Each row of the table is one of 16 point defects in crystals that contain strontium, and the columns give the distance to the site's neighbours, maximum gap near the Fermi level and change in volume per atom. These values were obtained by calculation with r2SCAN in VASP 6.6.1.

```
crystal,crystal structure,defect,mean distance to neighbours (Å),max. gap near the Fermi level (eV),change in volume (%)
SrGaSnH,P3m1,"Bi-doped, cell of 36 atoms",2.79,0.301,1.0
Sr2PdO3,Immm,"F-doped, cell of 30 atoms",2.25,0.494,0.9
SrCd2AsP,P4mm,"Ga-doped, cell of 30 atoms",2.90,0.630,-0.6
SrCd2As2,P-3m1,"Ba-doped, cell of 30 atoms",3.26,0.655,1.2
BaSrCa2Sb2O,I4mm,"As-doped, cell of 35 atoms",2.76,0.859,4.1
Sr2In2O5,Ima2,"P-doped, cell of 36 atoms",2.49,0.930,2.7
Sr2BrN,R-3m,"O-doped, cell of 28 atoms",2.66,2.198,-1.1
Sr3P2O8,R-3m,3.12% F,2.22,2.598,1.3
SrWO4,I4_1/a,12.5% N,1.86,2.619,1.5
SrS,rock salt,"Ba-doped, cell of 32 atoms",3.11,2.873,1.3
Sr2MgSO6,Fm-3m,"Li-doped, cell of 40 atoms",2.12,3.259,0.4
SrCl2,fluorite,25% Se,3.15,3.748,4.6
SrClF,P4/nmm,"S-doped, cell of 24 atoms",3.28,4.096,0.8
Ba2SrHf3O9,Cmmm,5.56% F,2.17,4.252,0.4
SrSnB2O6,R-3,"In-doped, cell of 40 atoms",2.15,4.375,1.2
SrHfO3,Imma,8.33% F,2.20,4.620,0.9
```

- For distance to the site's neighbours and change in volume per atom, this table shows no clear relation.
- Bi-doped SrGaSnH and As-doped BaSrCa2Sb2O have nearly the same distance to the site's neighbours, 2.79 Å and 2.76 Å, but clearly different change in volume per atom: 1.0 % against 4.1 %.
- Of all the crystals listed, SrCl2 with 25% Se has the largest change in volume per atom and O-doped Sr2BrN the smallest change in volume per atom, with 4.6 % and -1.1 %.